Calculated band gaps of crystals of three elements

We used Quantum ESPRESSO 7.5 with r2SCAN to calculate the band gaps of 9 crystals of three elements. The table shows the values. Before these calculations, the structures were relaxed with PBE. The mean atomic mass follows directly from the formula and was not calculated.

```
crystal,structure,band gap (eV),mean atomic mass (u)
KSrCl3,P4/mbm,5.315,46.6
SrTiO3,P4mm,2.365,36.7
CsAu3O2,P-3m1,2.199,126.0
MgZn3O4,Cm,1.760,35.6
RbAgO,I4/mmm,1.682,69.8
TiSiO4,Cmmm,1.558,23.3
MnZnNi2,Pmmm,0.000,59.4
CoNiSi2,P4/mmm,0.000,43.4
Ta3CN2,Amm2,0.000,97.1
```

Across the table, the band gap does not predict the mean atomic mass in any clear way.